### Table of formation energy, mean nearest-neighbour distance, density and density of states near the Fermi level: crystals of space group R3m

This table holds calculated formation energy, mean nearest-neighbour distance, density and density of states near the Fermi level for 10 crystals of space group R3m. The calculations were done in Quantum ESPRESSO at the PBEsol level.

```
crystal     formation energy (eV/atom)  mean nearest-neighbour distance (Å)  density (g/cm³)  DOS within 0.2 eV of the Fermi level (states/eV per atom)
TiMoSiC                        -0.4946                                 2.23            5.993                                                        0.8
Al2Co2Cu                        0.0311                                 2.47            6.313                                                        0.8
ScPb3B3                         0.6835                                 2.06            7.298                                                        0.6
NiAgPI                          0.0565                                 2.41            6.753                                                        0.5
Zr2Nb3C2N3                     -1.2682                                 2.22            7.786                                                        0.3
Hg2PH                           0.4122                                 2.13            9.050                                                        0.3
Al2Cu2Ag                       -0.0606                                 2.59            6.852                                                        0.3
Ge2Pb5C3                        1.0829                                 2.46            8.941                                                        0.3
In2SbP                         -0.0861                                 2.62            5.336                                                        0.1
In5Sb3As2                      -0.1034                                 2.72            5.660                                                        0.0
```

Crystals with a larger mean nearest-neighbour distance mostly have a lower density. One exception is Al2Cu2Ag. Its mean nearest-neighbour distance is larger than that of TiMoSiC (2.59 Å against 2.23 Å), and still its density, at 6.852 g/cm³, is higher than that of TiMoSiC, at 5.993 g/cm³. With a mean nearest-neighbour distance of 2.23 Å for TiMoSiC and 2.22 Å for Zr2Nb3C2N3, the two are almost equal in mean nearest-neighbour distance. Their density, however, differs clearly: 5.993 g/cm³ against 7.786 g/cm³.